We look at 10 crystals that contain carbon in this table. The Fermi velocities were calculated with PW91, using FLEUR. Before these calculations, the structures had been relaxed with PBEsol. The mean atomic mass is not a calculated result. It follows from the formula.

| crystal | structure | mean atomic mass (u) | mean Fermi velocity (×10⁵ m/s) |
|---|---|---|---|
| ZrVC2 | R-3m | 41.5 | 4.0 |
| NbC | P6_3/mmc | 52.5 | 5.9 |
| TiWC2 | Pmm2 | 63.9 | 2.7 |
| HfNbCN | P3m1 | 74.4 | 4.8 |
| NbWC2 | Pmm2 | 75.2 | 3.6 |
| HfTiC | R3m | 79.5 | 3.2 |
| TiWC | R3m | 81.2 | 2.7 |
| TaWC2 | Pmm2 | 97.2 | 3.7 |
| WMoC | R3m | 97.3 | 5.8 |
| TaWC | R3m | 125.6 | 5.2 |

The Fermi velocity and the mean atomic mass do not follow each other in any clear way in this set. Among the crystals that contain titanium, 3 in all, the mean Fermi velocity is 2.9 ×10⁵ m/s. Among the others it is 4.7 ×10⁵ m/s. NbC and WMoC have nearly the same Fermi velocity, 5.9 ×10⁵ m/s and 5.8 ×10⁵ m/s. Their mean atomic mass differs clearly: 52.5 u against 97.3 u.